A table of density of states near the Fermi level and surface energy for films with (11-20) faces that contain titanium

We worked through 13 films with (11-20) faces that contain titanium in VASP, computing the density of states near the Fermi level and surface energy of each with PBEsol, and the results went into the table below.

| crystal | crystal structure | film | DOS within 0.2 eV of the Fermi level (states/eV per atom) | surface energy (J/m²) |
|---|---|---|---|---|
| ZrTi2WC4(11-20) | R-3m | 7.8 Å | 0.34 | 3.347 |
| TiB2(11-20) | P6/mmm | 7.5 Å | 0.45 | 4.392 |
| ZrTi2(11-20) | P-6m2 | 9.4 Å | 1.55 | 1.987 |
| Ti3NbCN3(11-20) | R3m | 7.6 Å | 0.50 | 3.084 |
| TiNbC(11-20) | P3m1 | 7.6 Å | 0.83 | 3.019 |
| Ti2N(11-20) | R-3m | 4.5 Å | 1.07 | 2.895 |
| Ti(11-20) | P6/mmm | 9.0 Å | 1.51 | 2.213 |
| Ti4CN3(11-20) | R-3m | 7.5 Å | 0.39 | 3.216 |
| HfTiC(11-20) | R3m | 7.9 Å | 0.89 | 3.016 |
| TiNiSi4(11-20) | R-3m | 7.3 Å | 0.48 | 1.644 |
| TiWC2(11-20) | R-3m | 9.1 Å | 0.37 | 3.290 |
| Ti2CN(11-20) | R-3m | 7.5 Å | 0.34 | 3.443 |
| TiTaSi2(11-20) | P-6m2 | 8.7 Å | 0.66 | 2.118 |

Among the 7 crystals that contain carbon, the average density of states near the Fermi level was 0.52 states/eV per atom, against 0.95 states/eV per atom among all the others. We saw surface energy run against density of states near the Fermi level in the main, so that a higher density of states near the Fermi level usually went with a lower surface energy. One exception was Ti2N(11-20) against TiNiSi4(11-20). Ti2N(11-20) had the higher density of states near the Fermi level (1.07 states/eV per atom against 0.48 states/eV per atom), yet its surface energy was higher, 2.895 J/m² against 1.644 J/m².